The work function, mean nearest-neighbour distance and surface energy shown below were not measured but calculated, with LDA in GPAW, for 14 films with (001) faces.

| crystal | crystal structure | film | work function (eV) | mean nearest-neighbour distance (Å) | surface energy (J/m²) |
|---|---|---|---|---|---|
| Pt(001) | fcc | 3.9 Å | 6.1 | 2.680 | 2.42 |
| CuW(001) | Cmme | 8.0 Å | 5.7 | 2.480 | 3.96 |
| Co2C(001) | Pnnm | 4.2 Å | 5.5 | 1.815 | 3.49 |
| RhRu2(001) | C2/c | 8.5 Å | 5.4 | 2.553 | 2.99 |
| Co2SiGe(001) | P2_1 | 4.5 Å | 4.9 | 2.243 | 2.30 |
| TiVSi4(001) | P2/c | 5.8 Å | 4.9 | 2.420 | 2.33 |
| ScZr2C3(001) | I4/mmm | 20.8 Å | 4.6 | 2.279 | 2.03 |
| WSiGe(001) | Cmcm | 9.2 Å | 4.6 | 2.530 | 2.27 |
| AlRu(001) | P2_13 | 4.8 Å | 4.5 | 2.446 | 2.27 |
| Al(001) | fcc | 10.0 Å | 4.4 | 2.816 | 1.14 |
| MnSe(001) | rock salt | 12.8 Å | 4.3 | 2.507 | 0.47 |
| HfSi(001) | Pnma | 10.3 Å | 4.3 | 2.526 | 2.71 |
| Si(001) | I4_1/amd | 5.3 Å | 4.2 | 2.379 | 0.93 |
| Nb(001) | bcc | 9.8 Å | 3.9 | 2.736 | 2.74 |

Knowing the mean nearest-neighbour distance of a crystal in this table does not tell us much about its work function, since the two show no clear relation here.